### Calculated transverse speed of sound and lattice parameter c for crystals of space group Cm that contain antimony

The table lists transverse speed of sound and lattice parameter c for 13 crystals of space group Cm that contain antimony. I calculated every value with PET-MAD-S 1.6+D3(BJ), running UPET.

| crystal | transverse speed of sound (km/s) | c (Å) |
|---|---|---|
| AlGaIn3Sb5 | 2.1 | 10.999 |
| GaIn4Sb4P | 2.1 | 10.916 |
| Al2Ga2InSb5 | 2.2 | 10.742 |
| Ga3In3Sb2N4 | 2.1 | 10.113 |
| Ga3In3Sb2P4 | 2.6 | 9.923 |
| GaIn5Sb4P2 | 2.1 | 7.618 |
| Al2Ga3InSb6 | 2.2 | 7.585 |
| In4SbAs2P | 2.1 | 7.500 |
| In6SbAsP4 | 2.3 | 7.361 |
| Sb2Te2Se | 1.7 | 7.244 |
| Bi2Sb2Te2Se3S | 1.6 | 7.223 |
| Sb4TeSe5 | 1.9 | 7.073 |
| Ga4SbAs2P | 2.8 | 6.986 |

I can't see any clear relation between the transverse speed of sound and the lattice parameter c in this table. The 3 crystals that contain selenium have a mean transverse speed of sound of 1.7 km/s, and the others one of 2.3 km/s.